We ran HSE06 calculations in the unnamed code on 13 crystals of space group R-3 and collected their band gap, volume per atom and density in the table below.

| crystal | band gap (eV) | volume per atom (Å³) | density (g/cm³) |
|---|---|---|---|
| La2TiInO6 | 2.37 | 13.2 | 6.76 |
| Ni5AuSn6 | 0.00 | 17.8 | 9.36 |
| InAsF6 | 5.25 | 16.9 | 3.74 |
| CaGeO3 | 5.83 | 11.6 | 4.62 |
| MgHfF6 | 9.71 | 15.9 | 4.15 |
| ZnSiO3 | 5.93 | 9.0 | 5.24 |
| La2MnZnO6 | 3.38 | 11.8 | 6.98 |
| ZnGeO3 | 4.44 | 9.9 | 6.25 |
| CuAg5Sn6 | 0.00 | 22.7 | 8.03 |
| CaSnO3 | 4.85 | 13.3 | 5.14 |
| MgZrF6 | 9.22 | 15.9 | 2.99 |
| MnCoF6 | 2.65 | 12.7 | 3.73 |
| MgTiF6 | 6.94 | 14.2 | 2.71 |

On the whole, the band gap goes down as the density goes up. Expect some exceptions. For ZnSiO3 and MnCoF6 the rule breaks down. The density is 5.24 g/cm³ for ZnSiO3 and 3.73 g/cm³ for MnCoF6, while the band gap is 5.93 eV for ZnSiO3 and 2.65 eV for MnCoF6, so the band gap of ZnSiO3 is larger. For MgTiF6 6.94 eV, MgZrF6 9.22 eV, MgHfF6 9.71 eV, where one element steps down its group, the band gap climbs steadily from one member to the next.